The table below lists the calculated ionisation energy and band gap of 8 films that contain cadmium. All values were obtained with r2SCAN+D4 in VASP 6.6.1. Before these calculations, the structures had been relaxed with r2SCAN.

| crystal | crystal structure | film | ionisation energy (eV) | band gap (eV) |
|---|---|---|---|---|
| CdSe(10-10) | wurtzite | 11.2 Å | 5.960 | 1.56 |
| CdP2(010) | Pna2_1 | 11.0 Å | 4.935 | 1.09 |
| HgCdTe2(110) | Pmc2_1 | 11.9 Å | 5.310 | 1.09 |
| CsCdBr3(10-10) | P6_3/mmc | 19.8 Å | 6.079 | 3.66 |
| MgCdS2(11-20) | R3m | 8.1 Å | 6.538 | 2.90 |
| CdTe(10-10) | wurtzite | 11.9 Å | 5.541 | 1.66 |
| Cd2TeSe(100) | P4/nmm | 8.3 Å | 5.072 | 1.32 |
| ZnCd2SeS2(100) | I-4m2 | 8.1 Å | 5.972 | 1.95 |

There is a broad tendency for the band gap to be larger in crystals whose ionisation energy is higher. Compare CdSe(10-10) with CdTe(10-10). The ionisation energy is higher for CdSe(10-10) (5.960 eV against 5.541 eV), but the band gap of CdSe(10-10) is smaller (1.56 eV against 1.66 eV).